Calculations with PBE, carried out in VASP 6.6.1, give the band gaps of the 9 crystals of space group P1 listed below. Before these calculations, all structures were relaxed with PBEsol. Unlike the other columns, the mean atomic mass is not calculated but follows directly from the formula.

| crystal | band gap (eV) | mean atomic mass (u) |
|---|---|---|
| Si3GeN4O2 | 4.28 | 24.49 |
| Ti2SiGeN4O2 | 2.49 | 28.45 |
| ScAlGa4In2O12 | 2.23 | 38.62 |
| ZrHf2Si3O12 | 4.82 | 40.25 |
| ZrHf2Si3N8 | 2.69 | 46.04 |
| ZrHf2Ge3N8 | 2.25 | 55.58 |
| ZrHf2Sn3N8 | 1.16 | 65.46 |
| SnSeS | 1.38 | 76.58 |
| Ge2BiSbTe5 | 0.16 | 123.78 |

A tendency can be seen for the mean atomic mass to be lower in crystals whose band gap is larger. An exception to the tendency is found in ZrHf2Si3O12 and Ti2SiGeN4O2, where the band gap is larger for ZrHf2Si3O12 (4.82 eV versus 2.49 eV) while the mean atomic mass of ZrHf2Si3O12 is higher (40.25 u versus 28.45 u). The band gap decreases steadily through ZrHf2Si3N8 2.69 eV, ZrHf2Ge3N8 2.25 eV, ZrHf2Sn3N8 1.16 eV, where a single element descends its group. It is common for PBE to give band gaps smaller than those measured.